The table lists mean nearest-neighbour distance and density of states near the Fermi level for 11 crystals that contain beryllium, calculated with PBE in GPAW. The mean atomic mass follows directly from the composition and was not calculated.

| crystal | structure | mean nearest-neighbour distance (Å) | DOS within 0.2 eV of the Fermi level (states/eV per atom) | mean atomic mass (u) |
|---|---|---|---|---|
| BeGeAsP | R3m | 2.26 | 0.08 | 47 |
| ZnBe4Pd | F-43m | 2.31 | 0.17 | 35 |
| Be2Ge | antifluorite | 2.34 | 0.09 | 30 |
| YNbBe2Si2 | P-3m1 | 2.38 | 0.21 | 43 |
| Be3AlBi2P | P-6m2 | 2.39 | 0.24 | 72 |
| Be3InBi2P | P-6m2 | 2.47 | 0.36 | 84 |
| BeInP | P4/nmm | 2.50 | 0.21 | 52 |
| BePt2Si | Heusler | 2.57 | 0.45 | 107 |
| BeGaPt2 | Heusler | 2.61 | 0.46 | 117 |
| BePt2Ge | Heusler | 2.63 | 0.51 | 118 |
| CaTiBePb2 | P4/nmm | 2.79 | 0.54 | 102 |

Where the mean nearest-neighbour distance is larger, the density of states near the Fermi level is usually higher too. Compare BeInP and Be3AlBi2P: the mean nearest-neighbour distance is larger for BeInP (2.50 Å, against 2.39 Å), but the density of states near the Fermi level is lower (0.21 states/eV per atom, against 0.24 states/eV per atom). The largest mean nearest-neighbour distance belongs to CaTiBePb2 (2.79 Å), the smallest to BeGeAsP (2.26 Å).